### Computed values: distance to the site's neighbours and change in volume per atom of silicon-doped crystals that contain germanium

This table holds calculated distance to the site's neighbours and change in volume per atom for 15 silicon-doped crystals that contain germanium. The method was PET-OMAD-S, run in UPET 0.3.1.

\begin{tabular}{lrrrr}
\hline
crystal & crystal structure & defect & mean distance to neighbours (Å) & change in volume (\%) \\
\hline
Ca3GeO & Imma & Si-doped, cell of 30 atoms & 3.30 & -0.140 \\
Ta6GeSn & Pm-3 & Si-doped, cell of 32 atoms & 2.87 & -0.311 \\
Ge3C5 & P-43m & Si-doped, cell of 64 atoms & 1.89 & -0.415 \\
Ti4AlGeC2 & P-6m2 & Si-doped, cell of 32 atoms & 2.87 & -0.418 \\
PdPtGe & Pm & Si-doped, cell of 27 atoms & 2.56 & -0.442 \\
ZrCo6Ge6 & P6/mmm & Si-doped, cell of 39 atoms & 2.36 & -0.470 \\
BaMgAgGe2 & I-4m2 & Si-doped, cell of 25 atoms & 2.64 & -0.474 \\
Ti4Co7Ge6 & Im-3m & Si-doped, cell of 34 atoms & 2.29 & -0.487 \\
TiRuGe & P4/nmm & Si-doped, cell of 24 atoms & 2.62 & -0.530 \\
Ge & R-3 & Si-doped, cell of 32 atoms & 2.44 & -0.574 \\
YCo2Ge2 & I4/mmm & Si-doped, cell of 25 atoms & 2.30 & -0.701 \\
Cu2HgGeS4 & Pmn2\_1 & Si-doped, cell of 32 atoms & 2.16 & -0.883 \\
LiBe2GePb & P4/nmm & Si-doped, cell of 30 atoms & 2.33 & -0.920 \\
ZnGeO3 & R-3 & Si-doped, cell of 40 atoms & 1.81 & -1.112 \\
GeO2 & P4\_2/mnm & Si-doped, cell of 24 atoms & 1.81 & -2.120 \\
\hline
\end{tabular}

A near match in change in volume per atom (-0.415 % for Si-doped Ge3C5, -0.418 % for Si-doped Ti4AlGeC2) does not mean a near match in distance to the site's neighbours. Here it is 1.89 Å against 2.87 Å. On the whole, a crystal with a larger change in volume per atom also has a larger distance to the site's neighbours. This is a tendency, not a law. Compare Si-doped Ge3C5 and Si-doped TiRuGe. Si-doped Ge3C5 has the larger change in volume per atom, -0.415 % against -0.530 %. But its distance to the site's neighbours, 1.89 Å, is smaller than the 2.62 Å of Si-doped TiRuGe.